## Grüneisen parameter and longitudinal speed of sound for a set of crystals of space group Cmmm

The table lists the Grüneisen parameter and longitudinal speed of sound of 10 crystals of space group Cmmm, calculated with PET-OMAD-S in UPET.

| crystal | Grüneisen parameter at 300 K | longitudinal speed of sound (km/s) |
|---|---|---|
| Al3Pd5 | 2.24 | 5.3 |
| Al3Ni5 | 1.81 | 6.5 |
| Li5Mg3 | 1.17 | 5.8 |
| SrCaPd4P4 | 2.28 | 5.3 |
| ScHfNi4Si4 | 1.91 | 5.9 |
| ZrHfNi4Si4 | 1.92 | 5.8 |
| Si3SnO8 | 1.30 | 9.5 |
| Al3Pt5 | 2.62 | 4.5 |
| Si2GeSnO8 | 1.19 | 8.8 |
| ScZrCo4Si4 | 1.57 | 7.1 |

There is a tendency for the longitudinal speed of sound to be lower where the Grüneisen parameter is larger. ScZrCo4Si4 and Li5Mg3 go against this tendency. The Grüneisen parameter of ScZrCo4Si4 is larger (1.57 against 1.17), while its longitudinal speed of sound is higher: 7.1 km/s against 5.8 km/s. Grouping the table shows a mean longitudinal speed of sound of 7.4 km/s among the 5 crystals that contain silicon and of 5.5 km/s among the remainder. A similar Grüneisen parameter does not guarantee a similar longitudinal speed of sound. Li5Mg3 (1.17) and Si2GeSnO8 (1.19) are close in Grüneisen parameter, yet their longitudinal speed of sound is 5.8 km/s and 8.8 km/s. Along Al3Ni5 6.5 km/s, Al3Pd5 5.3 km/s, Al3Pt5 4.5 km/s, one element changes down a single group, and each step brings a smaller value of the longitudinal speed of sound.